What follows is a table of volume per atom and density for 12 crystals that contain tantalum, computed with the unnamed code at the PBEsol level. The column with the mean atomic mass is taken from the formula of each crystal rather than from the calculations.

```
crystal           structure  volume per atom (Å³)  mean atomic mass (u)  density (g/cm³)
TaWC2                  R-3m                 10.64                    97            15.17
HfTaN2                 R-3m                 10.90                    97            14.76
Ta4N5                  I4/m                 11.01                    88            13.30
Ta8N7                 Fm-3m                 11.02                   103            15.52
TaCo3            Cu3Au type                 11.56                    89            12.85
TaSi3            Cu3Au type                 14.33                    66             7.68
Ta3Si                P4_2/n                 16.53                   143            14.34
TaAs                 I4_1md                 17.02                   128            12.48
TaAs              rock salt                 17.63                   128            12.05
Zr2Hf3Ti5Ta3Mo3          P1                 17.92                   112            10.35
TaSe2                rutile                 22.61                   113             8.30
TaTe                   Imm2                 30.28                   154             8.46
```

The density ranges from 7.68 g/cm³ for TaSi3 up to 15.52 g/cm³ for Ta8N7. A higher density mostly goes together with a smaller volume per atom in this set, with some exceptions. Set against TaSi3, TaAs (rock salt) breaks the pattern: with 12.05 g/cm³ its density is higher than the 7.68 g/cm³ of TaSi3, but with 17.63 Å³ its volume per atom is larger than the 14.33 Å³ of TaSi3. Even with more volume per atom, TaAs (rock salt) ends up denser than TaSi3, because its mean atomic mass of 128 u exceeds the 66 u of TaSi3 by enough to compensate. Since density is simply mean atomic mass over volume per atom, nothing else is needed to explain this. The 3 crystals that contain nitrogen have a mean density of 14.53 g/cm³, compared with 11.30 g/cm³ for the rest.